With PBE+U in VASP 6.6.1, we calculate the band gap on the k-point mesh, maximum atomic spin moment and formation energy of 11 crystals that contain rubidium and list them below. A gap below 0.1 eV counts as zero.

```
crystal,structure,gap on the k-point mesh (eV),max. spin moment of an atom (μB),formation energy (eV/atom)
Rb2CaMnF6,P4/mmm,4.27,4.67,-3.384
RbMnB3F12,Cm,5.88,4.70,-3.201
RbMn3F10,Pmma,0.00,4.13,-2.794
Rb2MnCo3F12,R-3m,0.29,3.33,-2.605
Rb3NaV2O7,C222_1,3.69,0.00,-2.369
Rb2Fe2Si2O7,P-31m,0.21,3.78,-2.248
Rb2Li3VO4,Ibam,1.66,1.82,-2.022
Cs4Rb2Mn2O7,P2_1/c,0.00,3.12,-1.695
Cs2Rb4Fe2O5,C2/m,1.85,3.65,-1.451
Rb3Co2O4,Cmcm,0.99,1.72,-1.445
Rb3CoPdO4,Cmcm,1.35,1.86,-1.409
```

The formation energy is highest for Rb3CoPdO4 and lowest for Rb2CaMnF6: −1.409 eV/atom against −3.384 eV/atom. On the whole, the crystals with the higher formation energy have the smaller maximum atomic spin moment.

Compare Cs2Rb4Fe2O5 and Rb3NaV2O7. The formation energy of Cs2Rb4Fe2O5 is higher, −1.451 eV/atom against −2.369 eV/atom, but its maximum atomic spin moment is larger: 3.65 μB against 0.00 μB. On average, the formation energy is −1.806 eV/atom for the 7 crystals that contain oxygen and −2.996 eV/atom for the others.